A look at the change in volume per atom and distance to the site's neighbours of point defects in crystals that contain hafnium

For this comparison I took 17 point defects in crystals that contain hafnium and calculated their change in volume per atom and distance to the site's neighbours with MACE-MPA-0, using MACE.

| crystal | crystal structure | defect | change in volume (%) | mean distance to neighbours (Å) |
|---|---|---|---|---|
| HfSnS4 | Imma | In-doped, cell of 24 atoms | 0.32 | 2.660 |
| Hf2CoAuSn2 | R3m | Ni-doped, cell of 24 atoms | 0.00 | 2.655 |
| HfTiSi2 | P2_1/m | 25% W | -3.01 | 2.642 |
| Zr4HfC2N3 | R3m | Cl-doped, cell of 30 atoms | 2.76 | 2.572 |
| Zr2Hf2TiN5 | R-3m | 20% B | 3.95 | 2.359 |
| Zr4Hf3C2N5 | I4mm | 20% O | 0.19 | 2.338 |
| HfO2 | Pca2_1 | 12.5% Y | 3.40 | 2.313 |
| HfTaC2 | R-3m | 25% N | -1.32 | 2.282 |
| Hf2CN | P-3m1 | Ti-doped, cell of 36 atoms | -0.82 | 2.266 |
| Hf3TiCN3 | P4mm | 8.33% Nb | -0.49 | 2.255 |
| Sr2HfSnO6 | C2/m | 4.17% F | 0.80 | 2.251 |
| HfNbCN | P3m1 | 25% W | -1.01 | 2.218 |
| ZrHfO4 | I-4m2 | Sc-doped, cell of 30 atoms | -0.04 | 2.128 |
| Sr3Hf2TaO9 | P4/mmm | N-doped, cell of 30 atoms | 0.53 | 2.020 |
| HfB2 | P6/mmm | Ga-doped, cell of 24 atoms | 4.63 | 1.996 |
| Zr2HfTiO8 | Pm | N-doped, cell of 24 atoms | 0.41 | 1.987 |
| HfSi7C8 | Pm | 3.12% N | -0.34 | 1.967 |

The largest change in volume per atom in the table belongs to Ga-doped HfB2, at 4.63 %, and the smallest to HfTiSi2 with 25% W, at -3.01 %. Knowing the change in volume per atom of a crystal in this table does not help much in guessing its distance to the site's neighbours.